## Calculated minimum optical phonon frequency and formation energy for crystals that contain gold

For each of 11 crystals that contain gold, the minimum optical phonon frequency and formation energy were calculated with r2SCAN in VASP and entered in the table below.

```
crystal             min. optical phonon at Γ (cm⁻¹)  formation energy (eV/atom)
Au3Pb (Fm-3m)                                 64.51                      0.0415
CuAu3 (Cu3Au type)                            80.40                     −0.0305
AgAu3 (Cu3Au type)                            82.51                     −0.0629
InAu3 (Fm-3m)                                 75.73                     −0.0993
Au4SO (P-43m)                                 41.34                     −0.1014
Ti3Au (Pm-3n)                                106.13                     −0.3961
Mg2AuAs (Heusler)                             46.91                     −0.4566
MgAu2 (I4/mmm)                                79.07                     −0.4828
ThAl2Au2 (P4/nmm)                             61.15                     −0.7882
ThAu2 (P6/mmm)                                63.01                     −0.7958
AlGa2Au3O6 (C2/m)                            103.19                     −1.6149
```

The minimum optical phonon frequency and the formation energy show no evident connection here. The highest minimum optical phonon frequency belongs to Ti3Au (106.13 cm⁻¹) and the lowest to Au4SO (41.34 cm⁻¹).